# Formation energy, net spin moment per atom and mean nearest-neighbour distance of crystals that contain phosphorus

For this part of the report we calculated the formation energy, net spin moment per atom and mean nearest-neighbour distance of 7 crystals that contain phosphorus using PBEsol in VASP, and the results are collected in the table. We did not need any calculation for the mean atomic mass, because it comes straight from the formula.

```
crystal         structure  formation energy (eV/atom)  mean atomic mass (u)  net moment per atom (μB)  mean nearest-neighbour distance (Å)
MoPO5                P4/n                      -2.124                    30                     0.143                                1.583
KCrP2O7                C2                      -2.256                    24                     0.273                                1.681
Na6Mn2AsPC2O14         Pm                      -1.828                    23                     0.385                                1.723
Fe2Sb2P3Cl3          Pmm2                      -0.064                    55                     0.442                                2.317
Fe3NiP2            Pmn2_1                      -0.598                    48                     0.624                                2.171
MnFe2Co3P3           Amm2                      -0.666                    48                     0.790                                2.198
Mn3Ru3AsP2            P-6                      -0.407                    67                     1.262                                2.415
```

Most of the time, the crystals whose net spin moment per atom is larger are also the ones whose mean nearest-neighbour distance is larger. Fe3NiP2 and Fe2Sb2P3Cl3 depart from this pattern. The net spin moment per atom is larger for Fe3NiP2 (0.624 μB) than for Fe2Sb2P3Cl3 (0.442 μB), yet the mean nearest-neighbour distance of Fe3NiP2, at 2.171 Å, is smaller than the 2.317 Å found for Fe2Sb2P3Cl3. The largest mean nearest-neighbour distance we found belongs to Mn3Ru3AsP2, at 2.415 Å. The smallest belongs to MoPO5, at 1.583 Å.

One limitation is that calculations like this say nothing about whether each crystal can be made. Some are so far only on paper.